Let me start with what is in the table: 9 films that contain silicon and their electron affinity, minimum direct gap and ionisation energy, each value from a VASP calculation with r2SCAN.

```
crystal          crystal structure              film  electron affinity (eV)  minimum direct gap (eV)  ionisation energy (eV)
CdAg2SiTe4(100)              I-42m             9.4 Å                     4.7                     0.78                   5.389
Si2GeC5(010)                    Cm             6.0 Å                     4.7                     0.74                   5.292
LiInSi2O6(001)                C2/c             5.1 Å                     4.4                     1.83                   6.229
Sr2HfSiO6(110)               Fm-3m            10.9 Å                     3.6                     1.71                   5.286
Si4GeSn(11-20)                P3m1   8.1 Å, H-capped                     3.4                     1.41                   4.792
Si3Sn(11-20)                  P3m1  10.0 Å, H-capped                     3.3                     1.80                   4.688
SiGe(11-20)               wurtzite   9.9 Å, H-capped                     3.1                     2.11                   4.726
Si5Ge(100)                    Imm2   3.9 Å, H-capped                     2.9                     2.35                   5.222
MgSiO3(0001)                   R-3            18.3 Å                     0.6                     4.74                   5.199
```

- There's a trend here: go to a higher ionisation energy and the electron affinity tends to be larger too.
- Not every pair fits. With 5.199 eV, MgSiO3(0001) has a higher ionisation energy than Si3Sn(11-20) (4.688 eV), and still its electron affinity of 0.6 eV is smaller than that of Si3Sn(11-20), 3.3 eV.
- Nothing in the table has an ionisation energy above that of LiInSi2O6(001), 6.229 eV, or below that of Si3Sn(11-20), 4.688 eV.